Please find below the density and volume per atom of 10 crystals of space group R3m that contain carbon, which I calculated with PBEsol in VASP. The mean atomic mass is simply derived from the formula and is not a calculated result.

\begin{tabular}{lrrr}
\hline
crystal & density (g/cm³) & mean atomic mass (u) & volume per atom (Å³) \\
\hline
Si2Ge3Sn2C & 5.063 & 65.4 & 21.461 \\
HfGeSnC & 8.228 & 95.5 & 19.266 \\
Si7Ge2C & 3.171 & 35.4 & 18.528 \\
SiGe3C & 4.823 & 51.6 & 17.764 \\
GeSnC2 & 6.158 & 53.8 & 14.519 \\
Si6Ge2PbC5 & 4.819 & 41.5 & 14.300 \\
TaNbC2 & 8.963 & 74.5 & 13.796 \\
TaNbW2C3 & 13.869 & 96.8 & 11.589 \\
TiCrSiC & 5.017 & 35.0 & 11.581 \\
LaYB6C6 & 4.473 & 26.1 & 9.672 \\
\hline
\end{tabular}

The density ranges from 3.171 g/cm³ for Si7Ge2C to 13.869 g/cm³ for TaNbW2C3. Crystals with a higher mean atomic mass tend, on the whole, to have a higher density as well. For Si6Ge2PbC5 and TiCrSiC the tendency is reversed. The mean atomic mass is 41.5 u for Si6Ge2PbC5 and 35.0 u for TiCrSiC, while the density is 4.819 g/cm³ and 5.017 g/cm³, so that the density of Si6Ge2PbC5 is lower despite its higher mean atomic mass. The lower density of Si6Ge2PbC5 compared with TiCrSiC comes from the space its atoms occupy. Each takes up 14.300 Å³ on average, against 11.581 Å³, and this outweighs their greater mass. The 5 crystals that contain silicon have a mean density of 4.579 g/cm³, the others one of 8.338 g/cm³.